Below are calculated values of the transverse speed of sound and density of states near the Fermi level for 8 crystals of space group Imm2 that contain carbon. The method is PBEsol, and the program is the unnamed code.

| crystal | transverse speed of sound (km/s) | DOS within 0.2 eV of the Fermi level (states/eV per atom) |
|---|---|---|
| ZrHf2CN2 | 4.00 | 0.27 |
| TiTaNbC3 | 4.85 | 0.32 |
| ZrNb2CN2 | 4.66 | 0.33 |
| HfTaWC3 | 3.85 | 0.33 |
| TiTaWC3 | 4.33 | 0.34 |
| HfTaMoC3 | 4.08 | 0.38 |
| HfTaVC3 | 4.25 | 0.38 |
| ZrV2CN2 | 4.71 | 0.58 |

No clear link between the transverse speed of sound and the density of states near the Fermi level can be seen here. Of all crystals in the table, ZrV2CN2 has the highest density of states near the Fermi level, at 0.58 states/eV per atom. The lowest density of states near the Fermi level belongs to ZrHf2CN2, at 0.27 states/eV per atom.